**Minimum direct gaps of crystals that contain lead**

Listed below are the minimum direct gaps of 16 crystals that contain lead, as calculated with r2SCAN in VASP. Of the listed quantities, only the mean atomic mass is not a calculated result, since the formula fixes it.

| crystal | mean atomic mass (u) | minimum direct gap (eV) |
|---|---|---|
| CaTi2PbO6 (I-42m) | 44 | 2.2 |
| CaZr2PbO6 (Pmm2) | 53 | 3.8 |
| Ti3SnPb2O9 (P-3m1) | 55 | 1.7 |
| SrZr2PbO6 (Fm-3m) | 57 | 3.6 |
| PbSO3 (P2_1/m) | 57 | 3.8 |
| NaHfNbPbO6 (F-43m) | 60 | 3.1 |
| Pb2SO5 (C2/m) | 66 | 3.7 |
| Hf2TiPb3O9 (P4/mmm) | 78 | 2.1 |
| Zr2HfPb3S9 (P3m1) | 85 | 1.2 |
| SnPbO2 (R3m) | 89 | 1.7 |
| PbSbS2Br (C2/m) | 95 | 1.6 |
| TlPbBr3 (Pnma) | 130 | 3.2 |
| SnPbTeSe (P4/nmm) | 133 | 0.2 |
| Hg2Pb6Se5S3 (Pm) | 133 | 1.2 |
| SnPb5Se6 (C2/m) | 136 | 0.4 |
| SnPb3Te2Se2 (Pm) | 144 | 0.6 |

Across the table, a smaller minimum direct gap is mostly found in crystals whose mean atomic mass is higher. One exception is TlPbBr3: its mean atomic mass is higher than that of Ti3SnPb2O9 (130 u against 55 u), yet its minimum direct gap is larger, at 3.2 eV against 1.7 eV. Averaged over the 4 crystals that contain selenium, the minimum direct gap is 0.6 eV, against 2.6 eV for the rest.